This table brings together 8 crystals of space group R3m and their minimum direct gaps. The numbers come from r2SCAN+rVV10 calculations run in VASP 6.6.1. All calculations start from crystal structures relaxed with r2SCAN. Keep in mind that the mean atomic mass column is taken from the formula, not from the calculations.

```
crystal         mean atomic mass (u)  minimum direct gap (eV)
AlGa2InSb4                      96.0                      0.2
Si3Sn                           50.7                      0.6
SrZrO2                          52.7                      0.8
GaAlAs2                         61.6                      1.3
Cs3RbLi2In2I12                 112.5                      1.4
WSiSn2O8                        48.1                      2.6
Al2Ga3N5                        33.3                      2.8
AlB4N5                          14.0                      4.6
```

The minimum direct gap ranges from 0.2 eV for AlGa2InSb4 up to 4.6 eV for AlB4N5. If you sort the crystals by minimum direct gap, the mean atomic mass generally falls as you go, if not at every single step. Not every crystal fits, though. Cs3RbLi2In2I12 has a larger minimum direct gap than Si3Sn (1.4 eV against 0.6 eV), yet a higher mean atomic mass (112.5 u against 50.7 u).